Densities of states near the Fermi level, crystals that contain ruthenium

The densities of states near the Fermi level of 10 crystals that contain ruthenium were calculated with WC, using FLEUR, and are given in the table. The input structures are PBEsol relaxed structures. Mean atomic mass is not a calculated result. It follows from the formula.

```
crystal     structure  DOS within 0.2 eV of the Fermi level (states/eV per atom)  mean atomic mass (u)
Co2RuSi6        P-3m1                                                        0.3                  43.0
PdRuSi4          R-3m                                                        0.3                  53.3
KRu2BiO6       P4/mmm                                                        0.5                  54.6
Ru2CO           P-6m2                                                        0.9                  57.5
LaRu3Si2       P6/mmm                                                        0.9                  83.0
NiRu2          I4/mmm                                                        1.2                  86.9
Pd4PtRuSi3         Pm                                                        0.4                  89.6
PdRuGe         P4/nmm                                                        1.3                  93.4
RhRu4            R-3m                                                        1.1                 101.4
PtRu2             R32                                                        1.1                 132.4
```

On the whole, mean atomic mass follows density of states near the Fermi level: the higher the density of states near the Fermi level, the higher the mean atomic mass, with exceptions. Compare Ru2CO and Pd4PtRuSi3. Ru2CO has a higher density of states near the Fermi level (0.9 states/eV per atom vs 0.4 states/eV per atom), but its mean atomic mass is lower: 57.5 u vs 89.6 u.